Young's modulus, density, bulk modulus and lattice parameter a of crystals of space group Pmm2: calculated values

The table lists the Young's modulus, density, bulk modulus and lattice parameter a of 16 crystals of space group Pmm2, calculated with PET-MAD-S 1.6+D3(BJ) in UPET 0.3.1.

```
crystal       Young's modulus (GPa)  density (g/cm³)  bulk modulus (GPa)  a (Å)
B4P3N                           389            3.094              191.15  3.059
YSc3In2N6                       301            6.098              190.14  3.255
WMo3S8                          110            5.639               63.40  3.175
Al4SbAsP2                        99            3.333               69.15  3.993
AlGaIn2As4                       82            5.169               62.59  4.129
AlIn3SbAsP2                      76            4.930               61.25  4.200
Be2Cd2SeS3                       76            4.398               73.78  3.716
Ti2BrN2Cl                        76            3.805               46.09  3.304
Zn3HgSe2S2                       62            5.761               65.81  3.942
Al2Se2BrCl                       62            4.021               32.09  3.536
Zn2Cd2SeS3                       60            4.845               65.74  3.967
AlGaIn2Sb4                       59            5.362               46.94  4.455
W3MoTe4Se4                       57            8.721               35.78  3.406
Mg2Cd2Te2SeS                     41            4.535               45.39  4.351
MgCd3Te2SeS                      40            5.069               45.82  4.372
Cd4Te2SeS                        37            5.563               46.35  4.403
```

The extremes of the bulk modulus were 191.15 GPa for B4P3N and 32.09 GPa for Al2Se2BrCl. Crystals with a higher bulk modulus mostly showed a higher Young's modulus as well.

Against this tendency, the bulk modulus of Cd4Te2SeS (46.35 GPa) exceeded that of Al2Se2BrCl (32.09 GPa), while the Young's modulus of Cd4Te2SeS, at 37 GPa, was lower than that of Al2Se2BrCl, at 62 GPa. The trend was likewise not followed by Be2Cd2SeS3 relative to WMo3S8. The bulk modulus was 73.78 GPa for Be2Cd2SeS3 and 63.40 GPa for WMo3S8, while the Young's modulus was 76 GPa for Be2Cd2SeS3 and 110 GPa for WMo3S8, so a higher bulk modulus was paired with a Young's modulus that was lower. The mean bulk modulus was 142.46 GPa among the 3 crystals that contain nitrogen and 54.93 GPa among the others.